### Results for crystals of space group Pmm2 that contain lead: formation energy and band gap

Here we look at 11 crystals of space group Pmm2 that contain lead. For each one the table gives formation energy and band gap, calculated with PBEsol using CP2K 2026.2.

| crystal | formation energy (eV/atom) | band gap (eV) |
|---|---|---|
| ZrTi2Pb3O9 | −2.4544 | 2.007 |
| HfTi2Pb3O9 | −2.5055 | 1.988 |
| Ti2SnPb3O9 | −2.0458 | 1.603 |
| TiSnPbC | 1.0276 | 0.000 |
| BaZr2PbO6 | −2.9735 | 3.277 |
| BaHf2PbO6 | −3.1192 | 3.534 |
| CdAg5Pb2 | 0.0682 | 0.000 |
| SnPb3TeSe2S | −0.5110 | 0.000 |
| ZnPdPb2 | 0.0076 | 0.000 |
| CaPbPBr | −0.7395 | 0.000 |
| ScTaPb2O6 | −2.4773 | 2.494 |

Of the crystals in the table, 6 contain oxygen. These have a mean band gap of 2.484 eV. The other crystals have a mean of 0.000 eV. Most crystals with a larger band gap have a lower formation energy. This is a tendency, not a strict rule. The tendency does not hold everywhere. Take ZrTi2Pb3O9 and HfTi2Pb3O9. The band gap of ZrTi2Pb3O9 is 2.007 eV and that of HfTi2Pb3O9 is 1.988 eV, so ZrTi2Pb3O9 has the larger band gap. Even so, the formation energy of ZrTi2Pb3O9 is higher than that of HfTi2Pb3O9, −2.4544 eV/atom compared with −2.5055 eV/atom.